Crystals that contain mercury: mean nearest-neighbour distance and formation energy

Each row holds one of 11 crystals that contain mercury, with its mean nearest-neighbour distance and formation energy as calculated by PBEsol in VASP 6.6.1.

| crystal | structure | mean nearest-neighbour distance (Å) | formation energy (eV/atom) |
|---|---|---|---|
| HfHgO3 | R32 | 2.0852 | −2.2073 |
| KHgF3 | cubic perovskite | 2.4497 | −1.9276 |
| CaMg2Hg3O6 | C2/m | 2.0368 | −1.6542 |
| Cd5Hg3SeS7 | P3m1 | 2.5397 | −0.4431 |
| Mg2Hg3Te4Se | Imm2 | 2.7396 | −0.4119 |
| Zn2BeHgTe4 | C2 | 2.5906 | −0.2931 |
| HgSnSe2 | R-3m | 2.8967 | −0.2838 |
| MnHgS2 | R3m | 2.4151 | −0.2823 |
| HgPbTeS | P3m1 | 2.7154 | −0.2306 |
| CaHfAg7Hg3 | Pm | 2.8819 | −0.0795 |
| ZnHg3 | Cu3Au type | 3.0957 | 0.0942 |

ZnHg3 has the largest mean nearest-neighbour distance in the table, at 3.0957 Å, and CaMg2Hg3O6 has the smallest, at 2.0368 Å. In most cases, a crystal whose mean nearest-neighbour distance is larger also has a higher formation energy. The tendency does not hold for Mg2Hg3Te4Se and MnHgS2. Although Mg2Hg3Te4Se has a larger mean nearest-neighbour distance (2.7396 Å, against 2.4151 Å for MnHgS2), its formation energy of −0.4119 eV/atom is lower than the −0.2823 eV/atom of MnHgS2. HgSnSe2 also breaks the tendency: its mean nearest-neighbour distance of 2.8967 Å is larger than the 2.7154 Å of HgPbTeS, yet its formation energy of −0.2838 eV/atom is lower than the −0.2306 eV/atom of HgPbTeS. Nearly equal mean nearest-neighbour distances (2.4497 Å for KHgF3, 2.4151 Å for MnHgS2) go with clearly different formation energies (−1.9276 eV/atom and −0.2823 eV/atom).